Calculated density and volume per atom for crystals that contain antimony

For 10 crystals that contain antimony, the density and volume per atom were calculated with PBE, using VASP, and the results are collected in the following table. Of the quantities listed, only the mean atomic mass is obtained from the formula rather than from the calculations.

| crystal | structure | density (g/cm³) | mean atomic mass (u) | volume per atom (Å³) |
|---|---|---|---|---|
| PtSb2 | P4/nmm | 10.23 | 146.20 | 23.7 |
| PtSb2 | fluorite | 9.92 | 146.20 | 24.5 |
| PtSb4 | Im-3m | 8.03 | 136.42 | 28.2 |
| Sn2Sb2Te | Fmm2 | 6.61 | 121.71 | 30.6 |
| InSb | zinc blende | 5.37 | 118.29 | 36.5 |
| Sb5Se | P-62m | 7.17 | 114.63 | 26.6 |
| Sb2Se5 | C2/m | 5.60 | 91.20 | 27.1 |
| Sb3S5 | P4mm | 3.45 | 65.70 | 31.6 |
| TbSbO4 | Cmmm | 7.38 | 57.45 | 12.9 |
| K6SbP | Fm-3m | 1.12 | 48.42 | 72.1 |

The volume per atom is largest for K6SbP, at 72.1 Å³, and smallest for TbSbO4, at 12.9 Å³. The volume per atom and the density tend to move in opposite directions: where the volume per atom is larger, the density is usually lower.

An exception is PtSb2 (fluorite). Its volume per atom of 24.5 Å³ exceeds the 12.9 Å³ of TbSbO4, but its density, 9.92 g/cm³, is higher than that of TbSbO4, 7.38 g/cm³. That PtSb2 (fluorite) is denser than TbSbO4, even with a larger volume per atom, follows from its heavier atoms: the mean atomic mass is 146.20 u for PtSb2 (fluorite) and 57.45 u for TbSbO4. Likewise, PtSb4 has a larger volume per atom than Sb5Se, 28.2 Å³ as opposed to 26.6 Å³, but its density of 8.03 g/cm³ is higher than that of Sb5Se, which is 7.17 g/cm³. The higher density of PtSb4 despite its larger volume per atom is explained by its higher mean atomic mass, 136.42 u compared with 114.63 u for Sb5Se.